Below are calculated values of the maximum atomic spin moments for 7 crystals of four elements. The method throughout was r2SCAN, run in VASP. These runs used structures relaxed previously with PBE+U. No calculation was needed for the mean atomic mass, which is fixed by the formula.

```
crystal      structure  max. spin moment of an atom (μB)  mean atomic mass (u)
Na2Li4MnO5        I4mm                              2.83                 17.39
Sr2VSi2O8         P4bm                              1.02                 31.56
VCrCuO4           Imma                              3.58                 32.93
CaCoGeO4          Pnma                              2.70                 33.66
FeNi4CuO8        F-43m                              3.89                 34.44
VFeGeO4     P2_12_12_1                              3.63                 34.77
Ba2CaMn3O6        Fmmm                              4.27                 47.96
```

Of the crystals listed, Ba2CaMn3O6 has the largest maximum atomic spin moment, at 4.27 μB, whilst Sr2VSi2O8 has the smallest, at 1.02 μB. On the whole, crystals with a larger maximum atomic spin moment also have a higher mean atomic mass. The tendency is not without exceptions. It does not hold for Na2Li4MnO5 against Sr2VSi2O8: maximum atomic spin moment 2.83 μB against 1.02 μB, but mean atomic mass 17.39 u against 31.56 u, so the mean atomic mass of Na2Li4MnO5 is lower.